### Crystals that contain aluminium: elastic constant C13, bulk modulus, longitudinal speed of sound and mean nearest-neighbour distance

The table we put together listed the elastic constant C13, bulk modulus, longitudinal speed of sound and mean nearest-neighbour distance of 12 crystals that contain aluminium, all calculated with PET-OMat-S in UPET.

| crystal | structure | C13 (GPa) | bulk modulus (GPa) | longitudinal speed of sound (km/s) | mean nearest-neighbour distance (Å) |
|---|---|---|---|---|---|
| TaAlRhRu | P4mm | 189 | 209.8 | 5.146 | 2.64 |
| TiAlCoNi | P4mm | 143 | 155.5 | 6.096 | 2.53 |
| Al4Pt3Ir | R3 | 141 | 190.1 | 4.808 | 2.58 |
| Ta3Al3C5 | P6_3/mmc | 136 | 208.9 | 6.438 | 2.09 |
| Ti2AlCu | I4/mmm | 109 | 120.0 | 5.797 | 2.77 |
| Al2FeRuO6 | R3 | 107 | 179.8 | 7.608 | 1.92 |
| YAlN2 | P3m1 | 104 | 130.8 | 6.759 | 2.01 |
| ScAlGa3InN6 | R3 | 93 | 149.6 | 6.926 | 1.97 |
| TiAl2Ag | P4/mmm | 80 | 105.2 | 5.798 | 2.81 |
| AlAg | NiAs type | 57 | 86.2 | 4.299 | 2.82 |
| AlIn7P8 | P-42m | 47 | 61.3 | 4.907 | 2.52 |
| AlIn2As3 | I-4m2 | 41 | 53.8 | 4.366 | 2.59 |

On the whole, mean nearest-neighbour distance and longitudinal speed of sound pulled in opposite directions here. Where the mean nearest-neighbour distance was larger, the longitudinal speed of sound was mostly lower. One exception was TiAl2Ag against Al4Pt3Ir. TiAl2Ag had the larger mean nearest-neighbour distance (2.81 Å against 2.58 Å), yet its longitudinal speed of sound was higher, 5.798 km/s against 4.808 km/s. The mean nearest-neighbour distance alone did not settle the longitudinal speed of sound. TiAl2Ag at 2.81 Å and AlAg at 2.82 Å were close in mean nearest-neighbour distance, yet their longitudinal speeds of sound were 5.798 km/s and 4.299 km/s.